**Table: lattice parameters a of crystals of space group Pm-3m that contain carbon**

For 7 crystals of space group Pm-3m that contain carbon, the lattice parameters a were calculated with PBE using VASP. The results are tabulated below. Mean atomic mass was not a result of the runs. It was worked out from each formula.

| crystal | a (Å) | mean atomic mass (u) |
|---|---|---|
| Nb4Si3C | 5.0005 | 58 |
| Zr4C3N | 4.6823 | 52 |
| Sc4C3N | 4.6449 | 29 |
| TiTa3C4 | 4.4468 | 80 |
| Ti3WC4 | 4.3345 | 47 |
| SiGe3C4 | 4.3066 | 37 |
| Pd4C | 4.1236 | 88 |

Comparing the lattice parameter a with the mean atomic mass gave no clear pattern for this set.